# Calculated values of minimum direct gap and formation energy for crystals of space group P3m1

This table holds calculated values, not measured ones: the minimum direct gap and formation energy of 13 crystals of space group P3m1, obtained with PBEsol in Quantum ESPRESSO 7.5. Unlike the other columns, the mean atomic mass follows from the formula alone.

```
crystal,mean atomic mass (u),minimum direct gap (eV),formation energy (eV/atom)
YSc3Al2O9,28.12,3.218,-3.18
Cd8SeS7,75.17,0.656,-0.62
ZnSiCS,34.38,2.163,-0.20
Sc3GaIn4N8,48.50,0.836,-0.74
MgBeHgS3,55.01,0.976,-0.79
Al2GaIn3P6,54.50,0.796,-0.33
Al5In3As8,67.42,0.535,-0.32
Al5In3N8,36.96,0.386,-0.85
GaSb3N4,61.38,0.672,0.39
Zn4TeSe3,78.25,0.456,-0.57
Al5In3P8,45.45,1.257,-0.41
GeSn2Te2Se,107.37,0.206,-0.26
YAl3Ga2N6,32.78,2.242,-1.10
```

The largest minimum direct gap in the table belongs to YSc3Al2O9, at 3.218 eV, and the smallest to GeSn2Te2Se, at 0.206 eV. On the whole, the mean atomic mass is lower where the minimum direct gap is larger, though not in every case.

Compare MgBeHgS3 with Al5In3N8. Although MgBeHgS3 has the larger minimum direct gap, 0.976 eV against 0.386 eV, its mean atomic mass of 55.01 u is higher than that of Al5In3N8, 36.96 u. Of the crystals in the table, 3 contain selenium. Their mean minimum direct gap is 0.439 eV, while the others average 1.308 eV. Going down a group does not change the minimum direct gap in one direction here: Al5In3N8 0.386 eV, Al5In3P8 1.257 eV, Al5In3As8 0.535 eV.